**Calculated densities of states near the Fermi level of crystals of space group P3m1 that contain nitrogen**

For 6 crystals of space group P3m1 that contain nitrogen we have calculated the densities of states near the Fermi level with PW91, using GPAW 26.7.0, and the results are collected in the following table. Before these calculations were made, the structures were relaxed with PBE, a different method. Unlike the other columns, the mean atomic mass is not calculated but follows from the formula alone.

<table>
<tr><th>crystal</th><th>DOS within 0.2 eV of the Fermi level (states/eV per atom)</th><th>mean atomic mass (u)</th></tr>
<tr><td>Al2GaAs2N</td><td>0.07</td><td>47.92</td></tr>
<tr><td>AlFeAsN</td><td>0.82</td><td>42.94</td></tr>
<tr><td>NbVN2</td><td>0.57</td><td>42.97</td></tr>
<tr><td>Ga2PN</td><td>0.08</td><td>46.11</td></tr>
<tr><td>AlFePN</td><td>0.73</td><td>31.95</td></tr>
<tr><td>AlFeSbN</td><td>0.56</td><td>54.65</td></tr>
</table>

The highest density of states near the Fermi level in the table belongs to AlFeAsN (0.82 states/eV per atom), the lowest to Al2GaAs2N (0.07 states/eV per atom). The density of states near the Fermi level tends to run against the mean atomic mass. Crystals whose mean atomic mass is higher mostly show a lower density of states near the Fermi level, though not in every case. AlFeAsN is an exception: its mean atomic mass is higher than that of AlFePN (42.94 u against 31.95 u), yet its density of states near the Fermi level is higher, 0.82 states/eV per atom against 0.73 states/eV per atom. If we separate the 3 crystals that contain iron from the rest, the mean density of states near the Fermi level is 0.70 states/eV per atom in the first group and 0.24 states/eV per atom in the second.